Calculated band gap and density of crystals of space group Fm-3m

For 13 crystals of space group Fm-3m, we collect here the band gap and density as obtained from PBEsol calculations carried out in the unnamed plane-wave code.

```
crystal     band gap (eV)  density (g/cm³)
Be2C                 1.08              2.5
YB12                 0.00              3.5
Rb2InAgCl6           0.77              3.7
Cs2GeF6              6.33              4.2
Sc7VN8               0.00              4.6
Rb2LiRhF6            1.86              4.8
RbTlF3               1.77              5.5
Sr2GaSbO6            1.12              6.3
Mn3Si                0.00              7.4
MoTe2                0.00              8.3
MgPb2TeO6            2.55              8.7
YbH3                 0.00              9.3
WTe2                 0.00             10.3
```

Knowing the density of a crystal in this set says little about its band gap. The density ranges from 2.5 g/cm³ for Be2C to 10.3 g/cm³ for WTe2. For the 3 entries that contain tellurium, the mean density comes to 9.1 g/cm³. The other entries average 5.2 g/cm³.

It should be kept in mind that such calculations say nothing about whether every one of these crystals can be synthesised. Some are known only on paper.